Table entries give the effective electron mass, band gap and volume per atom for 14 crystals that contain mercury. These values come from r2SCAN calculations carried out in VASP 6.6.1. The column of mean atomic masses is derived from the formula, not from the calculations.

| crystal | structure | electron mass (mₑ) | band gap (eV) | volume per atom (Å³) | mean atomic mass (u) |
|---|---|---|---|---|---|
| CaHgC2O6 | R-3 | 0.90 | 2.518 | 12.361 | 36 |
| Sr2HgB2O6 | R-3m | 0.38 | 1.906 | 13.155 | 45 |
| ZnHgS2 | Pmc2_1 | 0.11 | 0.971 | 22.586 | 83 |
| ZnHgS2 | R3m | 0.10 | 0.778 | 22.650 | 83 |
| ZnCd2HgS4 | P1 | 0.13 | 1.191 | 24.004 | 77 |
| Mg5HgSe2S4 | P3m1 | 0.27 | 1.653 | 24.320 | 51 |
| Mg2Cd3Hg3S8 | P222 | 0.16 | 1.320 | 24.935 | 78 |
| Zn2Hg2Se3S | Pm | 0.05 | 0.409 | 25.184 | 100 |
| AlHgAsSe | R3m | 0.07 | 0.671 | 25.680 | 95 |
| Mg2HgSe2S | Cmc2_1 | 0.22 | 2.041 | 26.048 | 73 |
| Zn2CdHgTe2Se2 | Cmm2 | 0.07 | 0.568 | 28.754 | 107 |
| HgPbS2 | P-4m2 | 0.28 | 0.728 | 30.633 | 118 |
| Rb4ZnHgCl8 | Pm | 0.90 | 3.520 | 32.234 | 64 |
| GaInHgTe4 | I-4 | 0.10 | 0.836 | 34.133 | 128 |

Where the effective electron mass is larger, the band gap is mostly larger too. The tendency does not hold for HgPbS2 and ZnCd2HgS4: HgPbS2 has the larger effective electron mass, 0.28 mₑ against 0.13 mₑ, but a smaller band gap, 0.728 eV against 1.191 eV.